## Crystals of space group Cmmm: density of states near the Fermi level and net spin moment per atom

The 9 crystals of space group Cmmm in the table below are compared by their density of states near the Fermi level and net spin moment per atom, which were computed with GPAW 26.7.0 at the PBEsol level.

```
crystal    DOS within 0.2 eV of the Fermi level (states/eV per atom)  net moment per atom (μB)
TaCrO4                                                           0.1                      0.50
VCrO4                                                            0.4                      0.50
TaCrS4                                                           0.4                      0.44
MnCu3                                                            0.5                      0.89
VCrS4                                                            0.7                      0.34
Fe7Ni                                                            1.0                      1.97
Fe5Co3Ni2                                                        1.1                      1.82
MnCo2Ni5                                                         1.2                      1.14
CeLuMgGe2                                                        1.4                      0.10
```

The density of states near the Fermi level does not follow the net spin moment per atom in any obvious pattern across this set of crystals. Among the 3 crystals that contain nickel, the net spin moment per atom averages 1.64 μB, whereas the other crystals average 0.46 μB. The net spin moment per atom ranges from 0.10 μB for CeLuMgGe2, which has the smallest net spin moment per atom, up to 1.97 μB for Fe7Ni, which has the largest net spin moment per atom.